The table below lists the volume per atom and elastic constant C12 of 8 crystals of three elements, calculated with PBEsol in GPAW.

```
crystal,volume per atom (Å³),C12 (GPa)
Cs2PtCl6 (Fm-3m),29.31,8.3
CsMg4P3 (P4/mmm),24.58,16.2
ZnGeSb2 (I-42d),27.94,40.0
Li2AlAg (Heusler),14.94,46.9
Bi2SeO2 (I4/mmm),18.18,79.1
HfGeO3 (cubic perovskite),13.51,82.8
VGaC2 (R3m),12.08,146.8
MoSiC2 (P6_3mc),11.49,155.8
```

At 29.31 Å³, the volume per atom of Cs2PtCl6 is the largest in the set. At the other end, MoSiC2 has a volume per atom of 11.49 Å³. Sorting the table by volume per atom shows the elastic constant C12 generally decreasing, with some exceptions. The tendency does not hold for ZnGeSb2 and CsMg4P3. The volume per atom is 27.94 Å³ for ZnGeSb2 and 24.58 Å³ for CsMg4P3, while the elastic constant C12 is 40.0 GPa and 16.2 GPa respectively, so the elastic constant C12 of ZnGeSb2 is higher.